The table lists the distance to the site's neighbours and change in volume per atom of 10 point defects in crystals that contain germanium, calculated with PET-OMAD-S in UPET 0.3.1.

| crystal | crystal structure | defect | mean distance to neighbours (Å) | change in volume (%) |
|---|---|---|---|---|
| HfTiSi2Ge2 | F222 | 16.7% Sc | 2.8316 | 1.1 |
| ZrTi3Si3Ge | Pm | 16.7% Sb, +2.4% biaxial strain in the (001) plane | 2.7651 | 2.4 |
| Si2GeSn | P-4m2 | Sb-doped, cell of 32 atoms | 2.7314 | 2.0 |
| ZrTiSiGe | Pm | 25% Al | 2.7037 | 1.4 |
| SiGeSn2 | P3m1 | 6.25% In | 2.6975 | -0.4 |
| Si5GeSn2 | Cm | 20% Al | 2.5176 | 2.4 |
| SiGe7 | R3m | As-doped, cell of 32 atoms | 2.5045 | 0.5 |
| Ge | P6_3/mmc | 2.08% Al, +2.4% biaxial strain in the (0001) plane | 2.4894 | 0.1 |
| Si15Ge | Amm2 | P-doped, cell of 32 atoms | 2.3403 | -0.6 |
| Si2Ge3 | Cm | 12.5% B | 2.0958 | -4.5 |

As a tendency, the distance to the site's neighbours increases with the change in volume per atom, so crystals with a larger change in volume per atom mostly show a larger distance to the site's neighbours. Compared with HfTiSi2Ge2 with 16.7% Sc, Si5GeSn2 with 20% Al has a larger change in volume per atom (2.4 % against 1.1 %) but a smaller distance to the site's neighbours (2.5176 Å against 2.8316 Å), which runs against the trend. Another exception is found for As-doped SiGe7. With 0.5 %, its change in volume per atom is larger than the -0.4 % of SiGeSn2 with 6.25% In, but its distance to the site's neighbours (2.5045 Å) is smaller than that of SiGeSn2 with 6.25% In (2.6975 Å).